## Computed transverse speed of sound, mean nearest-neighbour distance and Poisson's ratio of crystals that contain cadmium

In this experiment 13 crystals that contain cadmium were calculated with PBEsol in VASP, and their transverse speed of sound, mean nearest-neighbour distance and Poisson's ratio are set out below.

```
crystal,structure,transverse speed of sound (km/s),mean nearest-neighbour distance (Å),Poisson's ratio
CdHg5Te6,P31m,1.34,2.8189,0.353
InCdAsTe,R3m,1.83,2.6677,0.322
Cd3Te2S,P3m1,1.62,2.6670,0.355
Mg3Zn2CdSe6,P3m1,2.01,2.5111,0.351
BeCd2Se3,P3m1,1.86,2.4294,0.352
MgZn2Cd3S6,P3m1,2.22,2.4098,0.356
SrCdF4,P4/nmm,2.31,2.4020,0.357
Cd3PbF8,Pm-3m,1.97,2.3714,0.378
ScInCdO4,R3m,2.49,2.1092,0.386
Ta2Cd2O7,Fd-3m,3.25,2.0457,0.278
MgZnCdO3,Cm,2.43,2.0061,0.383
Cd2SiGeO6,R3,3.08,1.8970,0.345
Cd4SiGeO8,P3m1,2.16,1.8815,0.382
```

On the whole, the mean nearest-neighbour distance is smaller where the transverse speed of sound is higher. An exception is ScInCdO4: its transverse speed of sound is higher than that of Cd4SiGeO8 (2.49 km/s against 2.16 km/s), yet its mean nearest-neighbour distance is larger (2.1092 Å against 1.8815 Å). The mean nearest-neighbour distance ranges from 1.8815 Å for Cd4SiGeO8 to 2.8189 Å for CdHg5Te6.

These results do not indicate which of the crystals can be prepared. Some of them have so far existed only on paper.